Calculations with GPAW 26.7.0 at the PBEsol level furnish the surface energy, mean nearest-neighbour distance and density of states near the Fermi level of the 8 films with (001) faces collected in the following table.

```
crystal	crystal structure	film	surface energy (J/m²)	mean nearest-neighbour distance (Å)	DOS within 0.2 eV of the Fermi level (states/eV per atom)
Li9Al4(001)	C2/m	5.2 Å	0.62	2.6900	0.335
Al12Mo(001)	Im-3	3.8 Å	1.38	2.6702	0.692
YAs(001)	rock salt	5.7 Å	0.78	2.8393	0.047
PtRu2(001)	Immm	4.1 Å	3.39	2.5225	1.734
Co2C(001)	Pnnm	4.3 Å	3.06	1.8367	1.207
SnTe2(001)	Pa-3	11.2 Å	0.18	2.8539	0.365
NbW2Si6(001)	Fmmm	20.5 Å	2.54	2.5898	0.398
TaNb2Al9(001)	Immm	17.2 Å	2.14	2.6956	0.345
```

Taken as a whole, the table shows the surface energy decreasing as the mean nearest-neighbour distance increases, albeit not in every case. Compare YAs(001) with Li9Al4(001): the mean nearest-neighbour distance is larger for YAs(001) (2.8393 Å, against 2.6900 Å), whereas the surface energy is higher (0.78 J/m², against 0.62 J/m²). A similar mean nearest-neighbour distance does not guarantee a similar surface energy: Li9Al4(001) (2.6900 Å) and TaNb2Al9(001) (2.6956 Å) have surface energies of 0.62 J/m² and 2.14 J/m² respectively. At 2.8539 Å, the mean nearest-neighbour distance of SnTe2(001) is the largest in the table, whereas that of Co2C(001), at 1.8367 Å, is the smallest.